### Computed band gap, electron affinity and ionisation energy of sheets that contain sulfur

I computed band gap, electron affinity and ionisation energy for 6 sheets that contain sulfur with LDA, using SIESTA. The results are in the table. Before computing the values, I relaxed the structures with rVV10.

```
crystal           form  band gap (eV)  electron affinity (eV)  ionisation energy (eV)
SnS2          4 layers            1.1                    5.60                     6.7
Sb4Se3S3  single layer            0.7                    4.74                     5.5
Bi4Se3S3  single layer            1.0                    4.67                     5.7
MoS2      single layer            1.5                    4.63                     6.2
Ge2SeS    single layer            1.4                    3.62                     5.0
In2SiS3       2 layers            1.9                    3.06                     4.9
```

The electron affinity and the ionisation energy tend to rise together in this table. Sb4Se3S3 and MoS2 go against this. Sb4Se3S3 has the larger electron affinity (4.74 eV against 4.63 eV), yet its ionisation energy is lower: 5.5 eV against 6.2 eV.